Shear modulus and maximum zone-centre phonon frequency without LO shift of crystals of space group P4/nmm

I used the unnamed code with r2SCAN to calculate the shear modulus and maximum zone-centre phonon frequency without LO shift of 16 crystals of space group P4/nmm, and the table lists the results.

| crystal | shear modulus (GPa) | max. phonon at Γ, no LO shift (cm⁻¹) |
|---|---|---|
| HfTaC2 | 223 | 618.4 |
| TaVN | 158 | 553.6 |
| ZrVN | 146 | 501.7 |
| ZrCoP2 | 90 | 390.9 |
| WSiAs | 86 | 444.5 |
| TiRuGe | 59 | 279.3 |
| KLaHfO4 | 45 | 763.3 |
| YTiGa | 43 | 250.8 |
| YTiSn | 43 | 227.5 |
| LaClO | 37 | 463.7 |
| ThSbTe | 36 | 148.2 |
| ZrGeTe | 36 | 241.4 |
| ThSb2 | 35 | 138.0 |
| NaZnGe | 21 | 195.2 |
| BaGa2 | 20 | 173.8 |
| NaAgTe | 13 | 142.3 |

The shear modulus ranges from 13 GPa for NaAgTe to 223 GPa for HfTaC2. Where one crystal has a higher maximum zone-centre phonon frequency without LO shift than another, its shear modulus is in most cases higher too. The tendency does not hold for KLaHfO4 and ZrVN. The maximum zone-centre phonon frequency without LO shift is 763.3 cm⁻¹ for KLaHfO4 and 501.7 cm⁻¹ for ZrVN, so it is higher for KLaHfO4, whereas the shear modulus of KLaHfO4 (45 GPa) is lower than that of ZrVN (146 GPa).